Density of states near the Fermi level, formation energy, band gap and mean nearest-neighbour distance for crystals of space group Pnma

Below you will find 10 crystals of space group Pnma, each with its density of states near the Fermi level, formation energy, band gap and mean nearest-neighbour distance. These numbers were calculated, not measured: the method is r2SCAN, and the program is VASP.

```json
[
  {"crystal": "PdGe", "DOS within 0.2 eV of the Fermi level (states/eV per atom)": 0.23, "formation energy (eV/atom)": -0.428, "band gap (eV)": 0.0, "mean nearest-neighbour distance (Å)": 2.496},
  {"crystal": "PdSi", "DOS within 0.2 eV of the Fermi level (states/eV per atom)": 0.23, "formation energy (eV/atom)": -0.513, "band gap (eV)": 0.0, "mean nearest-neighbour distance (Å)": 2.437},
  {"crystal": "PtGe", "DOS within 0.2 eV of the Fermi level (states/eV per atom)": 0.24, "formation energy (eV/atom)": -0.480, "band gap (eV)": 0.0, "mean nearest-neighbour distance (Å)": 2.485},
  {"crystal": "IrC", "DOS within 0.2 eV of the Fermi level (states/eV per atom)": 0.26, "formation energy (eV/atom)": 0.764, "band gap (eV)": 0.0, "mean nearest-neighbour distance (Å)": 1.974},
  {"crystal": "TiSi", "DOS within 0.2 eV of the Fermi level (states/eV per atom)": 0.27, "formation energy (eV/atom)": -0.799, "band gap (eV)": 0.0, "mean nearest-neighbour distance (Å)": 2.477},
  {"crystal": "AlIr", "DOS within 0.2 eV of the Fermi level (states/eV per atom)": 0.43, "formation energy (eV/atom)": -0.719, "band gap (eV)": 0.0, "mean nearest-neighbour distance (Å)": 2.533},
  {"crystal": "RhGe", "DOS within 0.2 eV of the Fermi level (states/eV per atom)": 0.45, "formation energy (eV/atom)": -0.562, "band gap (eV)": 0.0, "mean nearest-neighbour distance (Å)": 2.474},
  {"crystal": "TiB", "DOS within 0.2 eV of the Fermi level (states/eV per atom)": 0.46, "formation energy (eV/atom)": -0.887, "band gap (eV)": 0.0, "mean nearest-neighbour distance (Å)": 2.081},
  {"crystal": "MoP", "DOS within 0.2 eV of the Fermi level (states/eV per atom)": 0.46, "formation energy (eV/atom)": -0.602, "band gap (eV)": 0.0, "mean nearest-neighbour distance (Å)": 2.456},
  {"crystal": "ThSi", "DOS within 0.2 eV of the Fermi level (states/eV per atom)": 0.58, "formation energy (eV/atom)": -0.727, "band gap (eV)": 0.0, "mean nearest-neighbour distance (Å)": 2.841}
]
```

The formation energy runs from −0.887 eV/atom for TiB up to 0.764 eV/atom for IrC. There is a tendency here: a higher formation energy usually goes along with a lower density of states near the Fermi level. MoP and TiSi go against this. With −0.602 eV/atom, MoP has the higher formation energy (for TiSi it is −0.799 eV/atom), but the density of states near the Fermi level of MoP, 0.46 states/eV per atom, is higher than that of TiSi, 0.27 states/eV per atom. AlIr and ThSi have nearly the same formation energy (−0.719 eV/atom and −0.727 eV/atom), but clearly different values of the density of states near the Fermi level: 0.43 states/eV per atom and 0.58 states/eV per atom.